**Crystals with the half-Heusler structure: calculated lattice parameter a and density**

The following table gives lattice parameter a and density for 7 crystals with the half-Heusler structure. The values were obtained with r2SCAN, as implemented in VASP.

```
crystal	a (Å)	density (g/cm³)
LiAlSi	5.9101	1.995
AlCoAg	5.9279	6.179
ZrCoAs	5.8042	7.646
TiAlAu	6.0678	8.082
ZrCoSb	6.0654	8.094
ZrCoBi	6.1852	10.081
InCuAu	6.2157	10.382
```

As a tendency, the density is higher for the crystals with a larger lattice parameter a. LiAlSi does not follow this tendency: its lattice parameter a is larger than that of ZrCoAs (5.9101 Å compared with 5.8042 Å), yet its density is lower (1.995 g/cm³ compared with 7.646 g/cm³). InCuAu shows the highest density in the table, 10.382 g/cm³, while LiAlSi shows the lowest, 1.995 g/cm³. A mean density of 5.419 g/cm³ is found for the 3 crystals that contain aluminium, against 9.051 g/cm³ for the remaining ones.